**Debye temperature, shear modulus and mean nearest-neighbour distance for a set of crystals that contain tin**

The following table contains the Debye temperature, shear modulus and mean nearest-neighbour distance of 7 crystals that contain tin. All values are calculated, using PET-OMAD-S+D3(BJ) in UPET.

```
crystal            elastic Debye temperature (K)  shear modulus (GPa)  mean nearest-neighbour distance (Å)
ZnCu2SnSe2S2 (P1)                            263                   25                                 2.30
Ba2TiSnO6 (Fm-3m)                            548                  105                                 2.15
TiSnO4 (Cmmm)                                469                   56                                 1.97
Si4SnC5 (P3m1)                               862                  149                                 1.90
Si4SnC5 (R3m)                                850                  145                                 1.89
SiGe4SnN8 (Pm)                               526                   71                                 1.82
SnC7 (P-43m)                                1008                  198                                 1.70
```

Of the crystals in the table, SnC7 has the highest Debye temperature (1008 K) and ZnCu2SnSe2S2 the lowest (263 K). If the crystals are arranged by shear modulus, they are at the same time arranged by Debye temperature, with no exceptions. The 3 crystals that contain carbon have a mean Debye temperature of 907 K, the remaining ones a mean of 452 K.